Each of the 12 point defects in crystals that contain magnesium in this table has its change in volume per atom and distance to the site's neighbours given, calculated with PBEsol in SIESTA.

```
crystal      crystal structure                                               defect  change in volume (%)  mean distance to neighbours (Å)
MgO                  rock salt                                              3.7% Bi                 4.984                           2.3328
MgF2                    rutile       25% O, −2.4% biaxial strain in the (001) plane                 1.403                           2.0225
MgHg4Te5                 I-4m2                                               20% Sb                -1.166                           2.8045
Mg4CdO5                  I-4m2                                                10% N                 1.397                           2.0639
MgZn3O4                   P3m1                                             16.7% In                 5.097                           2.2107
MgZnO2                    P3m1                           Al-doped, cell of 36 atoms                 0.091                           1.8256
Mg3Zn4Se4S3               Imm2                                              12.5% P                -0.939                           2.3528
Mg2Si             antifluorite                           Ge-doped, cell of 24 atoms                 0.198                           2.7570
LiMgP                    P-62m                                             5.56% Te                 2.177                           2.8645
MgPbSeS                     Cm  11.1% Cl, −1.6% biaxial strain in the (11-20) plane                 0.066                           2.9318
Mg2Ge             antifluorite                           As-doped, cell of 24 atoms                -0.019                           2.8271
Mg3FeS8                    R-3                                              12.5% N                -6.605                           1.7167
```

Sorting by distance to the site's neighbours does not bring the change in volume per atom into any clear order. The distance to the site's neighbours ranges from 1.7167 Å for Mg3FeS8 with 12.5% N up to 2.9318 Å for MgPbSeS with 11.1% Cl. MgO with 3.7% Bi (distance to the site's neighbours 2.3328 Å) and Mg3Zn4Se4S3 with 12.5% P (distance to the site's neighbours 2.3528 Å) are nearly level in distance to the site's neighbours. In change in volume per atom they differ clearly, 4.984 % against -0.939 %.